Band gaps for crystals of space group P-6m2 that contain nitrogen

For a first look at crystals of space group P-6m2 that contain nitrogen, the table shows the band gaps of 9 of them, as calculated with HSE06 in VASP. Keep in mind that the structures were first relaxed with PBEsol, and only then were the values calculated with another method. The mean atomic mass in the table is not a result of the calculations. It follows directly from the chemical formula.

| crystal | band gap (eV) | mean atomic mass (u) |
|---|---|---|
| Y7GaN8 | 2.07 | 50 |
| WN2 | 1.70 | 71 |
| MgTiIn2N4 | 1.30 | 45 |
| Fe3N | 0.00 | 45 |
| Sc2TiN2O2 | 1.32 | 28 |
| Cd3N | 0.00 | 88 |
| Y5AlN6 | 1.94 | 46 |
| Sc5AlN6 | 1.90 | 28 |
| MgZnNF | 1.06 | 31 |

The band gap does not follow the mean atomic mass in any clear way for these crystals.